Using VASP with LDA, we computed the electron affinity, band gap and ionisation energy of 7 sheets that contain bismuth. The results are listed in the table. All crystals had first been relaxed with r2SCAN+D3(BJ), and these structures were then used for the calculations.

| crystal | form | electron affinity (eV) | band gap (eV) | ionisation energy (eV) |
|---|---|---|---|---|
| BiSbI6 | 3 layers | 4.38 | 1.943 | 6.322 |
| AgBiP2Se6 | 4 layers | 4.49 | 1.195 | 5.680 |
| Bi2Se3 | 2 layers | 4.65 | 0.885 | 5.531 |
| Bi3SbTe6 | 2 layers | 4.72 | 0.537 | 5.262 |
| GeBiTe3 | 3 layers | 4.73 | 0.470 | 5.197 |
| Bi4Sb2Te9 | 2 layers | 4.75 | 0.467 | 5.215 |
| BiSbTe3 | 2 layers | 4.70 | 0.459 | 5.157 |

I found that a higher ionisation energy usually went together with a larger band gap. Bi4Sb2Te9 and GeBiTe3 went against this. With 5.215 eV, Bi4Sb2Te9 had a higher ionisation energy than GeBiTe3, which had 5.197 eV. Even so, the band gap of Bi4Sb2Te9, 0.467 eV, was smaller than that of GeBiTe3, 0.470 eV.